We look at the maximum zone-centre phonon frequency without LO shift, minimum optical phonon frequency, mean nearest-neighbour distance and formation energy of 9 crystals of three elements. The numbers are calculated, not measured. The method is MACE-MPA-0+D3(BJ), and the program is MACE.

| crystal | structure | max. phonon at Γ, no LO shift (cm⁻¹) | min. optical phonon at Γ (cm⁻¹) | mean nearest-neighbour distance (Å) | formation energy (eV/atom) |
|---|---|---|---|---|---|
| MgSiO3 | Ibam | 1092.8 | −26 | 1.6918 | −2.974 |
| Y3NbO7 | Cmcm | 872.5 | −93 | 2.1028 | −3.495 |
| SiGe5N8 | R-3m | 836.3 | 163 | 1.9051 | −0.311 |
| Hf3Si3N8 | R3 | 805.4 | 85 | 1.7930 | −1.298 |
| ScAgO2 | I4_1/amd | 447.8 | −26 | 2.1351 | −2.248 |
| LaAlS3 | R-3c | 381.7 | 33 | 2.4697 | −1.723 |
| ZrHf2S6 | C2/m | 332.8 | 49 | 2.5358 | −1.680 |
| HfTiI8 | C2 | 248.3 | 26 | 2.7111 | −1.189 |
| Ag2ICl | P4mm | 163.0 | −28 | 2.7142 | −0.457 |

The mean nearest-neighbour distance is largest for Ag2ICl (2.7142 Å). It is smallest for MgSiO3 (1.6918 Å). Crystals with a larger mean nearest-neighbour distance mostly have a lower maximum zone-centre phonon frequency without LO shift. This is a tendency, not a strict rule. One exception is Y3NbO7 against Hf3Si3N8. Y3NbO7 has the larger mean nearest-neighbour distance (2.1028 Å against 1.7930 Å). Yet its maximum zone-centre phonon frequency without LO shift is higher: 872.5 cm⁻¹ against 805.4 cm⁻¹. Compare Y3NbO7 with ScAgO2. The mean nearest-neighbour distance is almost equal, 2.1028 Å against 2.1351 Å. The maximum zone-centre phonon frequency without LO shift, however, is 872.5 cm⁻¹ against 447.8 cm⁻¹.

Read the negative entries in this table as imaginary phonon frequencies. Such frequencies indicate that the crystal is not stable in the given structure.